### Record of band gaps for crystals of space group I-42d

This entry records the band gaps of 10 crystals of space group I-42d. The values came from WC calculations run in GPAW 26.7.0. The calculations started from structures already relaxed with r2SCAN. The mean atomic mass in the table was not calculated in these runs. It follows from the formula.

| crystal | band gap (eV) | mean atomic mass (u) |
|---|---|---|
| TiS2 | 1.47 | 37 |
| MgGeP2 | 1.33 | 40 |
| GeS2 | 2.53 | 46 |
| SnS2 | 1.84 | 61 |
| CdGeP2 | 0.73 | 62 |
| GeSnP2 | 0.00 | 63 |
| KGaTe2 | 1.34 | 91 |
| AlAgTe2 | 1.05 | 98 |
| MgGeBi2 | 0.00 | 129 |
| GaAuTe2 | 0.00 | 130 |

The table showed a tendency for the mean atomic mass to be lower in crystals whose band gap was larger. Against this tendency, the mean atomic mass of GeS2 (46 u) was higher than that of TiS2 (37 u), even though GeS2 had the larger band gap (2.53 eV against 1.47 eV). For SnS2 and MgGeP2 the tendency did not hold either. The band gap was 1.84 eV for SnS2 and 1.33 eV for MgGeP2, so the band gap of SnS2 was larger. The mean atomic mass was 61 u for SnS2 and 40 u for MgGeP2, so the mean atomic mass of SnS2 was higher. Averaged over the 3 crystals that contain sulfur, the band gap was 1.95 eV, against 0.64 eV for the rest.